In this example, 9 crystals of space group I-42d that contain selenium are compared. Their volume per atom, lattice parameter c and band gap were calculated with LDA, using SIESTA 5.4.2. The mean atomic mass in the table is not a result of the calculations. It follows directly from the formula.

| crystal | mean atomic mass (u) | volume per atom (Å³) | c (Å) | band gap (eV) |
|---|---|---|---|---|
| NaAlSe2 | 52 | 24.7 | 9.0502 | 2.60 |
| InCuSe2 | 84 | 24.0 | 11.6189 | 0.00 |
| TlCuSe2 | 106 | 25.1 | 11.7950 | 0.00 |
| MgIn2Se4 | 81 | 25.1 | 8.2924 | 1.02 |
| LiAlSe2 | 48 | 22.3 | 10.7198 | 2.95 |
| ScCuSe2 | 67 | 23.2 | 11.8001 | 1.13 |
| NaGaSe2 | 63 | 25.2 | 9.2599 | 1.68 |
| InAgSe2 | 95 | 27.0 | 11.8428 | 0.00 |
| AlAgSe2 | 73 | 23.6 | 10.8822 | 1.27 |

A larger band gap mostly goes with a lower mean atomic mass in this table, but not in every case. An exception to this tendency is formed by AlAgSe2 and ScCuSe2. The band gap of AlAgSe2 is larger (1.27 eV against 1.13 eV), yet its mean atomic mass (73 u) is higher than that of ScCuSe2 (67 u). If only the 3 crystals that contain aluminium are considered, a mean band gap of 2.27 eV is obtained, compared with 0.64 eV for the remaining crystals.